# Calculated work function and surface energy for films with (100) faces

For 14 films with (100) faces, we compute the work function and surface energy with PBEsol, using VASP, and collect the results in the table below.

```
crystal          crystal structure    film  work function (eV)  surface energy (J/m²)
InCuF4(100)                   C2/m  13.7 Å                 5.3                  0.671
Fe2Ni(100)                    C2/m   6.1 Å                 5.0                  2.387
CoAuSi2(100)                Pmn2_1   7.0 Å                 4.8                  1.572
Ti2CoAuGe2(100)             Pmn2_1   5.7 Å                 4.7                  1.875
Nb2AsP(100)                   Pmm2   5.1 Å                 4.6                  2.643
Pb5Se3S2(100)               I4/mmm   6.4 Å                 4.4                  0.590
Ga3SbS4(100)                I4/mmm   8.1 Å                 4.3                  0.258
ZnAl4Ni(100)                  I422   9.1 Å                 4.2                  1.283
TiMo5(100)                    P2/m  10.9 Å                 3.9                  3.484
LaAl2Pd2(100)               P4/nmm   4.4 Å                 3.8                  1.308
ScTaB2(100)                 Pmn2_1   4.7 Å                 3.7                  2.857
Nb2RuWN3(100)                 Imm2   4.2 Å                 3.6                  1.670
ZrHf3Ti2N6(100)               C2/m  14.1 Å                 3.1                  3.005
RbMnSb(100)                 P4/nmm   6.9 Å                 2.2                  0.312
```

The largest work function we find is that of InCuF4(100), 5.3 eV, and the smallest work function is that of RbMnSb(100), 2.2 eV. The work function does not follow the surface energy in any clear way here.